The table below gathers 9 crystals of space group P3m1 that contain iodine and gives their lattice parameter a, minimum direct gap and density, all calculated with r2SCAN+D3(BJ) in VASP.

```
crystal	a (Å)	minimum direct gap (eV)	density (g/cm³)
PTeI	3.93	1.0	5.327
SbTeI	4.26	1.1	5.714
Zn2PI	4.03	1.3	4.721
AsTeI	4.04	1.3	5.723
BiTeI	4.36	1.5	6.647
CuI	4.10	2.1	6.061
Be2AsI	3.81	2.5	4.190
PbI2	4.58	2.7	5.939
CdI2	4.26	2.8	5.609
```

There is a general trend linking the two properties. Crystals whose lattice parameter a is larger mostly have a density that is higher too. The comparison between CdI2 and AsTeI breaks the pattern. The lattice parameter a is 4.26 Å for CdI2 and 4.04 Å for AsTeI, but the density of CdI2, 5.609 g/cm³, is lower than the 5.723 g/cm³ found for AsTeI. A near tie in lattice parameter a (4.03 Å for Zn2PI, 4.04 Å for AsTeI) does not carry over to the density, which is 4.721 g/cm³ for Zn2PI and 5.723 g/cm³ for AsTeI.